### Worked example: minimum direct gap, effective hole mass and effective electron mass of crystals that contain magnesium

The minimum direct gap, effective hole mass and effective electron mass of 8 crystals that contain magnesium appear in the table that follows. They come from calculations with GLLB-SC, carried out in GPAW. All geometries were taken from earlier relaxations with LDA. The mean atomic mass is simply worked out from the formula, and so stands apart from the calculated values.

<table>
<tr><th>crystal</th><th>structure</th><th>minimum direct gap (eV)</th><th>hole mass (mₑ)</th><th>electron mass (mₑ)</th><th>mean atomic mass (u)</th></tr>
<tr><td>MgCd2HgTe4</td><td>Pm</td><td>1.295</td><td>0.2</td><td>0.091</td><td>120.01</td></tr>
<tr><td>MgPbTeSe</td><td>P3m1</td><td>2.214</td><td>0.5</td><td>0.457</td><td>109.52</td></tr>
<tr><td>Mg3Cd4HgTe8</td><td>Pm</td><td>1.782</td><td>0.3</td><td>0.133</td><td>109.00</td></tr>
<tr><td>MgPbSe2</td><td>P3m1</td><td>2.502</td><td>0.6</td><td>0.463</td><td>97.36</td></tr>
<tr><td>MgHgS2</td><td>R3m</td><td>1.907</td><td>0.4</td><td>0.165</td><td>72.25</td></tr>
<tr><td>MgZnSe2</td><td>P3m1</td><td>3.078</td><td>0.4</td><td>0.168</td><td>61.91</td></tr>
<tr><td>MgZnSe2</td><td>R3m</td><td>3.097</td><td>0.4</td><td>0.167</td><td>61.91</td></tr>
<tr><td>Mg3Cd4HgS8</td><td>Pm</td><td>2.793</td><td>0.6</td><td>0.233</td><td>61.23</td></tr>
</table>

Crystals with a larger effective hole mass tend, on the whole, to have a larger effective electron mass as well. Compare Mg3Cd4HgS8 with MgPbTeSe: Mg3Cd4HgS8 has the larger effective hole mass, 0.6 mₑ as against 0.5 mₑ, and yet its effective electron mass (0.233 mₑ) is smaller than that of MgPbTeSe (0.457 mₑ). Taking the 4 crystals that contain selenium on their own, we find a mean effective electron mass of 0.314 mₑ. For the remainder the mean is 0.155 mₑ.